**Comparing Poisson's ratio, volume per atom and bulk modulus across crystals that contain carbon**

The table lists the Poisson's ratio, volume per atom and bulk modulus of 8 crystals that contain carbon. We calculate all values with MACE-MPA-0 in MACE.

| crystal | structure | Poisson's ratio | volume per atom (Å³) | bulk modulus (GPa) |
|---|---|---|---|---|
| ZrVC2 | R3m | 0.37 | 13.85 | 180.6 |
| Al2Ga2CO4 | Cc | 0.28 | 13.23 | 95.6 |
| Ta3Si4Ge2C5 | Cm | 0.28 | 12.63 | 132.0 |
| WMoSiC | P3m1 | 0.34 | 12.47 | 232.1 |
| Zr4Hf2C3N3 | Cm | 0.22 | 12.38 | 268.1 |
| HfTa3C4 | Pm-3m | 0.23 | 11.45 | 354.2 |
| Si5SnC6 | P31m | 0.22 | 11.42 | 192.5 |
| CrC | rock salt | 0.34 | 8.11 | 349.8 |

- At 13.85 Å³, the volume per atom of ZrVC2 is the largest volume per atom in the table. The smallest volume per atom belongs to CrC, with 8.11 Å³.
- As a rule, the table shows a smaller volume per atom for crystals whose bulk modulus is higher.
- Zr4Hf2C3N3 does not follow this trend. Its bulk modulus is higher than that of Si5SnC6 (268.1 GPa against 192.5 GPa), but its volume per atom is larger (12.38 Å³ against 11.42 Å³).
- The bulk modulus is almost the same for HfTa3C4 (354.2 GPa) and CrC (349.8 GPa). Their volumes per atom, 11.45 Å³ and 8.11 Å³, are clearly different.

Whether all of these crystals can be made is a question these calculations do not answer, and some of them exist only on paper.